Density and transverse speed of sound of crystals of three elements

The following table collects density and transverse speed of sound for 10 crystals of three elements. These are calculated values, obtained with MACE-MPA-0 using MACE. The column with the mean atomic mass is not calculated. Its values follow from the formula of each crystal.

```json
[
  {"crystal": "Ti2MnB6 (R-3m)", "density (g/cm³)": 4.88, "transverse speed of sound (km/s)": 6.7, "mean atomic mass (u)": 23.9},
  {"crystal": "LiSbSe2 (Pmmn)", "density (g/cm³)": 5.00, "transverse speed of sound (km/s)": 1.9, "mean atomic mass (u)": 71.7},
  {"crystal": "NbAg3O4 (C2/c)", "density (g/cm³)": 5.97, "transverse speed of sound (km/s)": 1.3, "mean atomic mass (u)": 60.1},
  {"crystal": "SiSn3O8 (Immm)", "density (g/cm³)": 6.23, "transverse speed of sound (km/s)": 3.8, "mean atomic mass (u)": 42.7},
  {"crystal": "BaCdO2 (P4/mmm)", "density (g/cm³)": 6.50, "transverse speed of sound (km/s)": 2.3, "mean atomic mass (u)": 70.4},
  {"crystal": "Lu3ScS4 (Pm-3m)", "density (g/cm³)": 7.53, "transverse speed of sound (km/s)": 2.6, "mean atomic mass (u)": 87.3},
  {"crystal": "TiMo3N2 (Imm2)", "density (g/cm³)": 8.31, "transverse speed of sound (km/s)": 3.3, "mean atomic mass (u)": 60.6},
  {"crystal": "Fe3Co2Ni7 (P2/m)", "density (g/cm³)": 8.60, "transverse speed of sound (km/s)": 3.4, "mean atomic mass (u)": 58.0},
  {"crystal": "Hf3WO8 (Pmmm)", "density (g/cm³)": 10.81, "transverse speed of sound (km/s)": 3.2, "mean atomic mass (u)": 70.6},
  {"crystal": "InAgPt6 (P4/mmm)", "density (g/cm³)": 17.76, "transverse speed of sound (km/s)": 1.8, "mean atomic mass (u)": 174.1}
]
```

The transverse speed of sound ranges from 1.3 km/s for NbAg3O4 to 6.7 km/s for Ti2MnB6. The transverse speed of sound and the mean atomic mass tend to move in opposite directions: where the transverse speed of sound is higher, the mean atomic mass is mostly lower. Lu3ScS4 and NbAg3O4 are one example that goes against this tendency. Lu3ScS4 has the higher transverse speed of sound (2.6 km/s against 1.3 km/s), but its mean atomic mass is higher: 87.3 u against 60.1 u.